# Calculated band gap and effective electron mass of crystals that contain indium

I ran PW91 calculations in GPAW for 7 crystals that contain indium, and the table below gives the band gap and effective electron mass that came out of them. I should add that the structures used here had already been relaxed with r2SCAN. The mean atomic mass is listed only for reference, since it follows from the formula rather than from the calculations. With PW91, calculated band gaps usually come out smaller than measured values.

```
crystal           mean atomic mass (u)  band gap (eV)  electron mass (mₑ)
AlInB2P4 (Amm2)                  35.91           0.53                0.53
AlGaInBP4 (Pm)                   43.28           0.75                0.47
Y2ScInN4 (Cm)                    49.20           0.99                0.38
ScInO3 (R32)                     41.55           2.94                0.36
AlGa2InP4 (Amm2)                 50.64           1.36                0.20
YInN2 (P3m1)                     57.94           1.24                0.18
Y3In4N7 (C2/m)                   58.86           1.17                0.16
```

- The mean atomic mass and the effective electron mass broadly run against each other here, so that a higher mean atomic mass usually comes with a smaller effective electron mass.
- Not every pair fits, though. AlGaInBP4 has a mean atomic mass of 43.28 u and ScInO3 one of 41.55 u, so AlGaInBP4 is the one with the higher mean atomic mass, and still its effective electron mass of 0.47 mₑ is larger than the 0.36 mₑ of ScInO3.
- Of all the crystals in the table, AlInB2P4 has the largest effective electron mass, at 0.53 mₑ, while Y3In4N7 has the smallest, at 0.16 mₑ.